Here are 12 crystals with the zinc-blende structure. For each one the table gives the density and band gap. These are calculated values, from r2SCAN+rVV10 runs in VASP.

```
crystal  density (g/cm³)  band gap (eV)
BN                  3.50            5.0
InAs                5.59            0.1
SiC                 3.23            1.7
NaI                 2.87            4.3
AlN                 3.28            3.9
ZnS                 4.18            2.7
GaP                 4.16            1.8
InP                 4.75            1.1
CdTe                5.73            1.2
HgTe                7.56            0.0
AlAs                3.73            1.7
ZnSe                5.32            1.9
```

On the whole, a crystal with a higher density has a smaller band gap. This is a tendency, not a law. ZnS is an exception. Its density is higher than that of SiC (4.18 g/cm³ against 3.23 g/cm³). Yet its band gap is larger: 2.7 eV against 1.7 eV. The density ranges from 2.87 g/cm³ for NaI to 7.56 g/cm³ for HgTe.